**Films that contain aluminium: band gap, electron affinity and ionisation energy**

I ran 10 films that contain aluminium through CP2K at the rev-vdW-DF2 level. The table gives their band gap, electron affinity and ionisation energy. The structures were relaxed with r2SCAN before these calculations.

<table>
<tr><th>crystal</th><th>crystal structure</th><th>film</th><th>band gap (eV)</th><th>electron affinity (eV)</th><th>ionisation energy (eV)</th></tr>
<tr><td>AlAs(10-10)</td><td>wurtzite</td><td>3.5 Å</td><td>2.57</td><td>3.20</td><td>5.78</td></tr>
<tr><td>Sc3AlN4(11-20)</td><td>R-3m</td><td>7.8 Å</td><td>0.24</td><td>3.35</td><td>3.59</td></tr>
<tr><td>GaAlN2(010)</td><td>Cm</td><td>7.9 Å</td><td>2.16</td><td>3.69</td><td>5.86</td></tr>
<tr><td>AlBN2(11-20)</td><td>R3m</td><td>4.3 Å</td><td>1.12</td><td>3.87</td><td>5.00</td></tr>
<tr><td>ScAl5N6(010)</td><td>C2/m</td><td>8.8 Å</td><td>0.82</td><td>4.01</td><td>4.83</td></tr>
<tr><td>AlGa3PN3(010)</td><td>Cm</td><td>8.3 Å</td><td>1.19</td><td>4.07</td><td>5.25</td></tr>
<tr><td>Al4GaSb5(010)</td><td>Imm2</td><td>10.9 Å</td><td>0.62</td><td>4.24</td><td>4.86</td></tr>
<tr><td>AlInO3(10-10)</td><td>P6_3/mmc</td><td>11.4 Å</td><td>1.26</td><td>4.46</td><td>5.73</td></tr>
<tr><td>AlInTl2Se4(100)</td><td>I-42m</td><td>4.0 Å</td><td>1.06</td><td>4.67</td><td>5.73</td></tr>
<tr><td>Al2GaAsP2(010)</td><td>Imm2</td><td>5.9 Å</td><td>0.43</td><td>5.20</td><td>5.63</td></tr>
</table>

Ionisation energy and band gap tend to go together. Where the ionisation energy is higher, the band gap is usually larger too. AlInTl2Se4(100) and AlGa3PN3(010) go against this. AlInTl2Se4(100) has the higher ionisation energy of the two (5.73 eV against 5.25 eV), but its band gap is smaller: 1.06 eV against 1.19 eV. AlAs(10-10) and AlInTl2Se4(100) have nearly the same ionisation energy, 5.78 eV and 5.73 eV. Their band gaps differ clearly: 2.57 eV against 1.06 eV.